## Data brief: bulk modulus, mean nearest-neighbour distance and maximum zone-centre phonon frequency without LO shift of crystals that contain lead

For 12 crystals that contain lead, the bulk modulus, mean nearest-neighbour distance and maximum zone-centre phonon frequency without LO shift were calculated with PBE using CP2K 2026.2. The results are tabulated below. Some of the crystals here exist only on paper, and the calculations did not indicate which of them can be made.

| crystal | bulk modulus (GPa) | mean nearest-neighbour distance (Å) | max. phonon at Γ, no LO shift (cm⁻¹) |
|---|---|---|---|
| ZrHfPb2O6 (P4/mmm) | 160.4 | 2.25 | 775.74 |
| HfNiPb (half-Heusler) | 121.6 | 2.70 | 203.96 |
| PbBiSbO6 (P312) | 77.5 | 2.14 | 557.39 |
| Ge9Pb (Imm2) | 52.8 | 2.53 | 263.33 |
| AgPb (CsCl type) | 52.4 | 3.19 | 71.74 |
| HgPdPb4 (I422) | 51.8 | 3.08 | 133.89 |
| CdPb2Te2Se (P-3m1) | 43.8 | 3.10 | 129.11 |
| PbBi (rock salt) | 40.7 | 3.27 | 64.54 |
| Ge5Pb3 (Cm) | 40.2 | 2.61 | 227.09 |
| SiGePb2 (R3m) | 38.0 | 2.73 | 275.07 |
| Ba6SnPbO2 (Fm-3m) | 35.1 | 3.02 | 280.69 |
| SnPb3 (R3m) | 27.6 | 3.00 | 132.87 |

- The largest mean nearest-neighbour distance in the table belonged to PbBi (3.27 Å), the smallest to PbBiSbO6 (2.14 Å).
- The mean nearest-neighbour distance mostly fell as the maximum zone-centre phonon frequency without LO shift rose across the table.
- Ba6SnPbO2 (maximum zone-centre phonon frequency without LO shift 280.69 cm⁻¹, mean nearest-neighbour distance 3.02 Å) and HfNiPb (maximum zone-centre phonon frequency without LO shift 203.96 cm⁻¹, mean nearest-neighbour distance 2.70 Å) did not fit: the crystal with the higher maximum zone-centre phonon frequency without LO shift had the larger mean nearest-neighbour distance.